Computed degree of spin polarisation near the Fermi level and maximum atomic spin moment across crystals that contain nitrogen

For each of 8 crystals that contain nitrogen, the table gives the degree of spin polarisation near the Fermi level and maximum atomic spin moment as calculated with RPBE in SIESTA. All structures were relaxed with PBE before these calculations.

```
crystal	structure	degree of spin polarisation (%)	max. spin moment of an atom (μB)
Cr6CoRuN2	P4/mmm	7.05	1.1
Nb3Cr2N5	C2/m	21.38	2.5
ZrTi3CrN5	I4mm	7.33	2.6
Fe7NiN2	P4/mmm	65.46	2.9
MnFe7N2	P4/mmm	58.96	3.6
Sc2Mn2N3Cl3	P-6m2	65.42	4.0
Mn2In2N3Cl3	P-6m2	65.15	4.0
La2Mn2N3Cl3	P-6m2	6.15	4.4
```

Of all the entries, La2Mn2N3Cl3 has the largest maximum atomic spin moment, at 4.4 μB. The smallest maximum atomic spin moment, 1.1 μB, is found for Cr6CoRuN2. The maximum atomic spin moment does not follow the degree of spin polarisation near the Fermi level in any clear way here.